### Crystals of four elements: minimum direct gaps

Calculated data: minimum direct gaps of 17 crystals of four elements. Method: PBE+D3(BJ). Program: CP2K 2026.2. The calculations use structures relaxed beforehand with PBE. The column for mean atomic mass is not computed. It is taken from the chemical formula.

| crystal | mean atomic mass (u) | minimum direct gap (eV) |
|---|---|---|
| CsLiTeO4 (I-4) | 47.3 | 2.93 |
| Li2GeTeO6 (R3) | 31.0 | 1.78 |
| BaCdSbF (P4/nmm) | 97.6 | 0.32 |
| Al2Ga3InN6 (P3m1) | 38.5 | 1.09 |
| AlGa3In3P7 (R3m) | 57.0 | 0.67 |
| CaMgSi2O6 (C2/c) | 21.7 | 4.92 |
| Zn5Te2Se2S (R3m) | 77.2 | 0.36 |
| AlGaIn2N4 (Pm) | 47.8 | 0.82 |
| AlGa3B2P6 (Cm) | 37.0 | 1.47 |
| Al2GaInN4 (Cm) | 36.8 | 1.85 |
| LiGe2BiO6 (P4/mmm) | 45.7 | 1.43 |
| Al2Ga6P7N (Pm) | 43.9 | 0.74 |
| Al2GaInS6 (R3) | 43.1 | 1.33 |
| Sr2GaAgO4 (P4/mmm) | 52.1 | 1.64 |
| AlGaIn2O6 (Cm) | 42.2 | 1.70 |
| Mg3TeSeS (P3m1) | 51.9 | 1.26 |
| AlGaIn2P4 (Pm) | 56.3 | 1.04 |

For minimum direct gap, the top value is 4.92 eV, for CaMgSi2O6. The bottom value is 0.32 eV, for BaCdSbF. The minimum direct gap mostly runs against the mean atomic mass. A higher mean atomic mass tends to mean a smaller minimum direct gap. Compare CsLiTeO4 with Al2Ga3InN6. CsLiTeO4 has the higher mean atomic mass (47.3 u against 38.5 u), but its minimum direct gap is larger (2.93 eV against 1.09 eV). Compare CsLiTeO4 with AlGaIn2N4. Mean atomic mass: 47.3 u and 47.8 u, nearly the same. Minimum direct gap: 2.93 eV and 0.82 eV, clearly different. Split the table by whether the crystals contain oxygen. The 6 that do have a mean minimum direct gap of 2.40 eV. The others average 1.00 eV.